This table gives mean nearest-neighbour distance and formation energy for 9 crystals that contain mercury. None of these values are measured. They come from PBEsol calculations carried out in GPAW.

```
crystal,structure,mean nearest-neighbour distance (Å),formation energy (eV/atom)
Mg3Hg5SeS7,P3m1,2.506,-0.6625
Mg2HgAs2,P3m1,2.722,-0.3558
Hg8Te7Se,Pmm2,2.779,-0.1746
Sc4HgPb,P-6m2,2.941,-0.4264
HgTe,rock salt,3.003,-0.0849
ZnHg3,Fm-3m,3.034,0.1037
Hg3PbTe4,Pm-3m,3.059,-0.1165
YHg,CsCl type,3.178,-0.6107
Cs2HgSe,Pm-3m,3.547,-0.6881
```

Of all the crystals listed, ZnHg3 has the highest formation energy, at 0.1037 eV/atom. The lowest value belongs to Cs2HgSe, at -0.6881 eV/atom. Knowing the mean nearest-neighbour distance of a crystal in this table tells you little about its formation energy. Averaged over the 3 crystals that contain tellurium, the formation energy is -0.1253 eV/atom. For the remaining crystals the mean is -0.4400 eV/atom.